**Crystals that contain antimony compared by band gaps**

VASP calculations at the HSE06 level gave the band gaps of the 12 crystals that contain antimony listed here. All calculations use structures relaxed earlier with r2SCAN. Mean atomic mass comes from the formula, not from the calculations.

| crystal | structure | band gap (eV) | mean atomic mass (u) |
|---|---|---|---|
| AlGa2Sb3 | Imm2 | 1.258 | 88.62 |
| Li2BiSbS4 | Pmma | 0.000 | 59.11 |
| AlGa2Sb2P | P3m1 | 0.781 | 73.49 |
| B3Sb2As | P3m1 | 1.296 | 58.48 |
| In2SbAs | I-42d | 0.245 | 106.58 |
| Mg3SbAs | Cmme | 0.260 | 53.92 |
| In2SbP | R3m | 0.000 | 95.59 |
| La2BeSb2Se | P-6m2 | 1.006 | 101.55 |
| AlIn4Sb5 | I-4m2 | 0.612 | 109.51 |
| GaIn2Sb3 | Imm2 | 0.407 | 110.77 |
| InAlSb2 | Pmn2_1 | 1.093 | 96.33 |
| Al2GaInB2Sb6 | C2 | 0.404 | 82.56 |

For GaIn2Sb3 and Al2GaInB2Sb6, the band gap is close (0.407 eV, 0.404 eV), while the mean atomic mass is not (110.77 u, 82.56 u). Knowing the band gap of a crystal in this table says little about its mean atomic mass.